## Crystals that contain nickel: calculated minimum optical phonon frequency and maximum zone-centre phonon frequency without LO shift

Calculations with MACE-MPA-0 in MACE 0.3.16 provide the minimum optical phonon frequency and maximum zone-centre phonon frequency without LO shift of the 11 crystals that contain nickel compiled below. The mean atomic mass requires no calculation, since it is fixed by the chemical formula.

```
crystal	structure	min. optical phonon at Γ (cm⁻¹)	max. phonon at Γ, no LO shift (cm⁻¹)	mean atomic mass (u)
Hf2NiIr	P4/mmm	46	151	151.97
Ga2Ni3Ag3	Pmmm	67	208	79.89
FeCoNiPt	Pmm2	103	211	92.14
MnCo2Ni3	C2/m	156	253	58.15
FeNi2Pt	P2/m	85	258	92.08
In3Ni3Sn2	Pmm2	-72	275	94.74
Ti2TaCo8Ni	Pmm2	100	280	67.24
LuCo4Ni	P-6m2	73	287	78.23
Be2CoNi	Heusler	226	444	33.91
FeNiB	Amm2	114	515	41.78
FeCoNi2B4	Pm	157	719	34.43
```

In most cases, the mean atomic mass is lower where the minimum optical phonon frequency is higher. The tendency does not hold for FeCoNiPt relative to LuCo4Ni: with 103 cm⁻¹ against 73 cm⁻¹, FeCoNiPt has the higher minimum optical phonon frequency, but its mean atomic mass of 92.14 u is higher than that of LuCo4Ni, 78.23 u. In the table, negative phonon frequencies denote imaginary frequencies. Where one occurs, the structure is not stable in the given form.